The table covers 8 crystals of two elements. Its columns give the volume per atom and density, computed with PBE in VASP 6.6.1. One column is different: the mean atomic mass is taken from the formula, not from the calculations.

```json
[
  {"crystal": "PbS", "structure": "CsCl type", "mean atomic mass (u)": 120, "volume per atom (Å³)": 24.4, "density (g/cm³)": 8.15},
  {"crystal": "SbP", "structure": "CsCl type", "mean atomic mass (u)": 76, "volume per atom (Å³)": 20.8, "density (g/cm³)": 6.08},
  {"crystal": "LiRh2", "structure": "P-3m1", "mean atomic mass (u)": 71, "volume per atom (Å³)": 13.9, "density (g/cm³)": 8.47},
  {"crystal": "Y2C", "structure": "R-3m", "mean atomic mass (u)": 63, "volume per atom (Å³)": 23.0, "density (g/cm³)": 4.56},
  {"crystal": "Zr2S3", "structure": "R32", "mean atomic mass (u)": 56, "volume per atom (Å³)": 21.5, "density (g/cm³)": 4.30},
  {"crystal": "GaO4", "structure": "P4/mmm", "mean atomic mass (u)": 27, "volume per atom (Å³)": 17.8, "density (g/cm³)": 2.49},
  {"crystal": "ScH2", "structure": "I4_122", "mean atomic mass (u)": 16, "volume per atom (Å³)": 12.2, "density (g/cm³)": 2.13},
  {"crystal": "BeB12", "structure": "Pm-3m", "mean atomic mass (u)": 11, "volume per atom (Å³)": 9.2, "density (g/cm³)": 1.94}
]
```

The largest volume per atom belongs to PbS, with 24.4 Å³. The smallest volume per atom belongs to BeB12, with 9.2 Å³. Here volume per atom and mean atomic mass mostly rise together. A larger volume per atom usually comes with a higher mean atomic mass. Y2C and SbP break the pattern. With 23.0 Å³ against 20.8 Å³, Y2C has the larger volume per atom. Its mean atomic mass of 63 u is lower than the 76 u of SbP. Likewise, compare Zr2S3 with LiRh2. With 21.5 Å³, Zr2S3 has the larger volume per atom, while LiRh2 has 13.9 Å³. Still, the mean atomic mass of Zr2S3 is lower: 56 u, whereas LiRh2 has 71 u. PBE tends to overestimate volumes slightly. This makes the densities slightly too low.